# Point defects in crystals that contain selenium: computed maximum gap near the Fermi level, substitution energy and change in volume per atom

Calculations with PBE+D3(BJ) in GPAW were carried out for 7 point defects in crystals that contain selenium, and the resulting maximum gap near the Fermi level, substitution energy and change in volume per atom are collected in the table.

```
crystal	crystal structure	defect	max. gap near the Fermi level (eV)	substitution energy (eV)	change in volume (%)
Ga2SeS	P3m1	Te-doped, cell of 32 atoms	1.03	0.951	2.7
HfSnSe4	P-3m1	I-doped, cell of 24 atoms	0.36	0.129	1.4
GaIn3Se2S2	P3m1	Al-doped, −3% biaxial strain in the (0001) plane, cell of 32 atoms	1.23	-0.223	0.1
Ga3InSe4	P3m1	Sn-doped, cell of 32 atoms	0.33	1.111	-0.1
WSeS	P-6m2	V-doped, cell of 24 atoms	0.64	-0.216	-0.9
WTeSe	P6_3mc	As-doped, cell of 24 atoms	0.55	0.625	-1.7
WMoSe4	P-3m1	Nb-doped, cell of 36 atoms	0.48	-0.854	0.3
```

The largest change in volume per atom in the table is found for Te-doped Ga2SeS (2.7 %), and the smallest change in volume per atom for As-doped WTeSe (−1.7 %). No consistent tendency linking maximum gap near the Fermi level to change in volume per atom can be made out from these data. Averaged over the 3 crystals that contain tungsten, the change in volume per atom comes to −0.8 %, while the other crystals give a mean of 1.0 %.

All defects are taken as neutral, with energies given relative to the pure elements as the source and sink of atoms.